### Mean nearest-neighbour distance and transverse speed of sound of crystals of space group Amm2 that contain phosphorus

This table holds 14 crystals of space group Amm2 that contain phosphorus. For each one it gives the mean nearest-neighbour distance and transverse speed of sound, as calculated with PET-OMAD-S in UPET 0.3.1.

<table>
<tr><th>crystal</th><th>mean nearest-neighbour distance (Å)</th><th>transverse speed of sound (km/s)</th></tr>
<tr><td>K4Ag2AsP</td><td>2.8982</td><td>1.896</td></tr>
<tr><td>K5PS4Cl2</td><td>2.6444</td><td>2.042</td></tr>
<tr><td>AlIn3Sb2P2</td><td>2.5590</td><td>2.198</td></tr>
<tr><td>Al4Sb3P</td><td>2.5247</td><td>2.701</td></tr>
<tr><td>Al3GaSb3P</td><td>2.5245</td><td>2.578</td></tr>
<tr><td>Al2Ga2Sb3P</td><td>2.5195</td><td>2.490</td></tr>
<tr><td>Ga4Sb3P</td><td>2.5062</td><td>2.325</td></tr>
<tr><td>Al2In2SbAs2P</td><td>2.5030</td><td>2.447</td></tr>
<tr><td>Al2In2SbP3</td><td>2.4624</td><td>2.667</td></tr>
<tr><td>Ga2In2SbP3</td><td>2.4575</td><td>2.461</td></tr>
<tr><td>Al4As3P</td><td>2.4158</td><td>3.311</td></tr>
<tr><td>Al4BiP3</td><td>2.4125</td><td>2.910</td></tr>
<tr><td>Al4AsP3</td><td>2.3784</td><td>3.851</td></tr>
<tr><td>MoPN3</td><td>1.7097</td><td>3.842</td></tr>
</table>

The mean nearest-neighbour distance is largest for K4Ag2AsP (2.8982 Å) and smallest for MoPN3 (1.7097 Å). Crystals with a higher transverse speed of sound mostly have a smaller mean nearest-neighbour distance. There are exceptions. Among the departures from this tendency is Al4Sb3P. Its transverse speed of sound of 2.701 km/s exceeds the 2.447 km/s of Al2In2SbAs2P, whereas its mean nearest-neighbour distance (2.5247 Å) is larger than the 2.5030 Å found for Al2In2SbAs2P. The same happens with Al3GaSb3P and Ga4Sb3P. Here Al3GaSb3P has the higher transverse speed of sound (2.578 km/s, while Ga4Sb3P has 2.325 km/s). Still, Al3GaSb3P has the larger mean nearest-neighbour distance: 2.5245 Å against 2.5062 Å. Compare Al4AsP3 with MoPN3. Their transverse speed of sound is close, 3.851 km/s and 3.842 km/s. But the mean nearest-neighbour distance is 2.3784 Å for Al4AsP3 and 1.7097 Å for MoPN3. Keep in mind that these calculations do not show whether every crystal can be made. Some exist only on paper.